For each of the 10 single layers below, the minimum direct gap, electron affinity and ionisation energy were calculated with LDA, using ABINIT. The geometries come from an earlier relaxation with r2SCAN+D3(BJ).

| crystal | minimum direct gap (eV) | electron affinity (eV) | ionisation energy (eV) |
|---|---|---|---|
| Mg2H2O3 | 2.73 | 1.2 | 3.926 |
| MgCl2 | 5.88 | 2.5 | 8.393 |
| WSeS | 1.69 | 3.9 | 5.637 |
| GaSe | 2.02 | 4.1 | 6.030 |
| PbI2 | 2.74 | 4.2 | 6.582 |
| SiS2 | 2.08 | 4.2 | 5.729 |
| W3MoS8 | 1.76 | 4.3 | 6.030 |
| InSe | 1.52 | 4.7 | 6.174 |
| SnS2 | 1.71 | 5.5 | 6.947 |
| ZrS2 | 1.57 | 5.5 | 6.615 |

In terms of minimum direct gap, MgCl2 comes top with 5.88 eV and InSe bottom with 1.52 eV. On the whole, the minimum direct gap tends to be smaller where the electron affinity is larger. PbI2 and WSeS run against this trend. The electron affinity of PbI2 is larger (4.2 eV versus 3.9 eV), while its minimum direct gap is larger (2.74 eV versus 1.69 eV).